The table lists band gap and density for 6 crystals that contain lanthanum, calculated with PBE+D3 in Quantum ESPRESSO 7.5.

| crystal | structure | band gap (eV) | density (g/cm³) |
|---|---|---|---|
| CaLa | P4/mmm | 0.0 | 3.94 |
| CaLa | P4/nmm | 0.0 | 3.91 |
| LaI2 | I4/mmm | 0.0 | 6.06 |
| La2TeS2 | I4/mmm | 1.1 | 5.24 |
| LaAl2BiO6 | I-42m | 2.6 | 7.55 |
| La2O3 | P-3m1 | 3.9 | 6.67 |

Crystals with a higher density tend to have a larger band gap as well. LaI2 and La2TeS2 do not follow this tendency. LaI2 has the higher density (6.06 g/cm³ against 5.24 g/cm³), but its band gap is smaller (0.0 eV against 1.1 eV).